## Computed elastic constant C13, effective hole mass and shear modulus of selected crystals that contain magnesium

This table lists the elastic constant C13, effective hole mass and shear modulus of 14 crystals that contain magnesium, calculated with PBEsol in the unnamed plane-wave code. Mean atomic masses are included for reference. They follow from the formula of each crystal. Users should be aware that some crystals in this set exist only on paper, and that calculations of this kind do not show whether every crystal can be made.

```
crystal             C13 (GPa)  mean atomic mass (u)  hole mass (mₑ)  shear modulus (GPa)
CaMg2N2 (P-3m1)         55.75                  23.3             0.5                77.20
MgZnSi2O6 (R3)          83.29                  24.2             2.2               101.06
MgSiP2 (I-42d)          65.12                  28.6             0.3                31.77
Mg2ZrO4 (I-42d)         69.61                  29.1             1.7                27.16
MgZn4S5 (I-4m2)         61.52                  44.6             0.4                29.68
CaMg2As2 (P-3m1)        27.16                  47.7             0.2                38.02
Mg5ZnSe6 (P4/mmm)       36.66                  55.1             0.5                44.21
Mg2ZnCdSe4 (I-42m)      45.20                  67.8             0.3                17.50
MgCd5SeS5 (P31m)        43.17                  68.8             0.4                16.82
MgCd2HgS4 (I-42m)       53.77                  72.2             0.4                17.17
CaMgBiF (P4/nmm)        31.12                  73.1             0.4                22.32
MgZnCd2Se4 (I-4)        46.50                  78.8             0.3                17.74
MgGaInTe4 (I-4)         21.51                 102.7             0.2                15.13
MgPb3Te2Se2 (R3m)       39.06                 132.4             0.1                25.38
```

In general, a higher mean atomic mass is accompanied by a lower elastic constant C13, with some exceptions. The tendency does not hold for MgZnCd2Se4 and CaMg2As2. Although the mean atomic mass of MgZnCd2Se4 is higher (78.8 u compared with 47.7 u), its elastic constant C13, 46.50 GPa, is higher than that of CaMg2As2, 27.16 GPa. Of the crystals listed, MgZnSi2O6 has the highest elastic constant C13 (83.29 GPa) and MgGaInTe4 the lowest (21.51 GPa).